The following values are calculated, not measured: effective electron mass, maximum zone-centre phonon frequency without LO shift and mean nearest-neighbour distance for 6 crystals that contain germanium, obtained with r2SCAN in the unnamed code.

| crystal | structure | electron mass (mₑ) | max. phonon at Γ, no LO shift (cm⁻¹) | mean nearest-neighbour distance (Å) |
|---|---|---|---|---|
| MgBeGe2As4 | I-4 | 0.21 | 474.8 | 2.368 |
| SiGeO4 | P2_1/c | 0.31 | 799.9 | 1.781 |
| Li2GeO3 | Cmc2_1 | 0.53 | 809.9 | 1.802 |
| Si3Ge3N8 | R-3m | 0.33 | 905.7 | 1.834 |
| SiGeSn2O8 | I-4m2 | 0.25 | 969.7 | 1.751 |
| HfGeO4 | P6_3mc | 0.69 | 1033.5 | 1.765 |

On the whole, the mean nearest-neighbour distance runs against the maximum zone-centre phonon frequency without LO shift: where the maximum zone-centre phonon frequency without LO shift is higher, the mean nearest-neighbour distance is usually smaller. An exception is Si3Ge3N8: its maximum zone-centre phonon frequency without LO shift (905.7 cm⁻¹) is higher than that of SiGeO4 (799.9 cm⁻¹), yet its mean nearest-neighbour distance (1.834 Å) is larger than that of SiGeO4 (1.781 Å). Of the crystals listed, MgBeGe2As4 has the largest mean nearest-neighbour distance, at 2.368 Å, while SiGeSn2O8 has the smallest, at 1.751 Å.